We calculate the electron affinity, ionisation energy and minimum direct gap of 6 films that contain silicon with rVV10, using VASP 6.6.1, and collect the values in the table below. All calculations use structures relaxed beforehand with PBEsol.

<table>
<tr><th>crystal</th><th>crystal structure</th><th>film</th><th>electron affinity (eV)</th><th>ionisation energy (eV)</th><th>minimum direct gap (eV)</th></tr>
<tr><td>In2Si2O7(110)</td><td>C2/m</td><td>15.6 Å</td><td>5.16</td><td>7.41</td><td>2.44</td></tr>
<tr><td>CdCu2SiTe4(100)</td><td>I-42m</td><td>15.2 Å</td><td>4.68</td><td>5.27</td><td>0.71</td></tr>
<tr><td>SiGe5C6(10-10)</td><td>P31m</td><td>9.5 Å</td><td>4.24</td><td>4.65</td><td>0.72</td></tr>
<tr><td>Ti2SiO3(11-20)</td><td>–</td><td>8 Å, Si at the surface</td><td>3.90</td><td>4.28</td><td>0.40</td></tr>
<tr><td>SiGeSn(010)</td><td>Cm</td><td>8.3 Å, H-capped</td><td>3.60</td><td>4.74</td><td>1.22</td></tr>
<tr><td>SiO2(101)</td><td>rutile</td><td>9.0 Å</td><td>3.46</td><td>7.18</td><td>3.72</td></tr>
</table>

Ti2SiO3(11-20) marks the lower end of the minimum direct gap values with 0.40 eV, and SiO2(101) the upper end with 3.72 eV. Where the minimum direct gap is larger, the ionisation energy is mostly higher too. Counter to this tendency, the ionisation energy of SiGe5C6(10-10) (4.65 eV) is lower than that of CdCu2SiTe4(100) (5.27 eV), even though the minimum direct gap of SiGe5C6(10-10) is larger (0.72 eV vs 0.71 eV). For the 3 crystals that contain oxygen, the mean minimum direct gap comes to 2.19 eV. The remaining crystals average 0.88 eV.